## Debye temperature, Poisson's ratio, minimum optical phonon frequency and maximum zone-centre phonon frequency without LO shift across crystals of 5 elements

We report Debye temperature, Poisson's ratio, minimum optical phonon frequency and maximum zone-centre phonon frequency without LO shift of 7 crystals of 5 elements, all computed with PET-OMat-S using UPET 0.3.1.

```
crystal       structure  elastic Debye temperature (K)  Poisson's ratio  min. optical phonon at Γ (cm⁻¹)  max. phonon at Γ, no LO shift (cm⁻¹)
Zn2Hg6Te6SeS        R3m                          147.9             0.33                            12.38                                   243
GaCuHg2Se3S          Cm                          197.9             0.33                            31.41                                   282
Al3InSbAs2P        Amm2                          280.0             0.32                            32.43                                   359
ZnBeCd3Te4Se       C222                          198.0             0.30                            33.73                                   398
Ti2V2Si4As3P       I4mm                          572.6             0.22                           120.30                                   475
TaNbV2CN3          P4mm                          560.9             0.32                            70.68                                   653
Mg4ZrSi2SnN8         P1                          625.8             0.27                           131.91                                   811
```

The Debye temperature ranges from 147.9 K for Zn2Hg6Te6SeS to 625.8 K for Mg4ZrSi2SnN8. A higher minimum optical phonon frequency tends to go with a higher Debye temperature. An exception is ZnBeCd3Te4Se: its minimum optical phonon frequency is higher than that of Al3InSbAs2P (33.73 cm⁻¹ against 32.43 cm⁻¹), yet its Debye temperature is lower (198.0 K against 280.0 K). The 3 crystals that contain selenium have a mean Debye temperature of 181.3 K, against 509.8 K for the rest.